The distance to the site's neighbours and density of states near the Fermi level of point defects in crystals that contain molybdenum

The table brings together 9 point defects in crystals that contain molybdenum and their distance to the site's neighbours and density of states near the Fermi level, every figure the result of a calculation with rev-vdW-DF2, run in Quantum ESPRESSO 7.5.

| crystal | crystal structure | defect | mean distance to neighbours (Å) | DOS within 0.4 eV of the Fermi level (states/eV per atom) |
|---|---|---|---|---|
| TaMoTeSe3 | P3m1 | 16.7% Sb | 2.9632 | 0.4 |
| NbWMo2Se8 | Pmm2 | Sb-doped, cell of 24 atoms | 2.8664 | 0.3 |
| NbMoSe4 | P-6m2 | 25% Sb | 2.8324 | 0.8 |
| MoTeSe | Pm | 25% Sb | 2.7824 | 0.5 |
| TiMoTe4 | P-6m2 | I-doped, cell of 24 atoms | 2.7678 | 0.5 |
| W3MoTe4Se4 | Pm | 25% Br | 2.6206 | 0.3 |
| Nb3CrMoN5 | P3m1 | 20% S | 2.4909 | 0.6 |
| TiMoS4 | P-6m2 | 11.1% Nb | 2.4431 | 0.3 |
| MoSi2C3 | P3m1 | 25% In | 2.1765 | 0.4 |

Of all the crystals here, TaMoTeSe3 with 16.7% Sb has the largest distance to the site's neighbours, at 2.9632 Å, and MoSi2C3 with 25% In the smallest distance to the site's neighbours, at 2.1765 Å. In this table, the distance to the site's neighbours does not rise or fall in any consistent way with the density of states near the Fermi level. If the table is split in two, the 5 crystals that contain selenium average 2.8130 Å in distance to the site's neighbours, while the remaining ones average 2.4696 Å.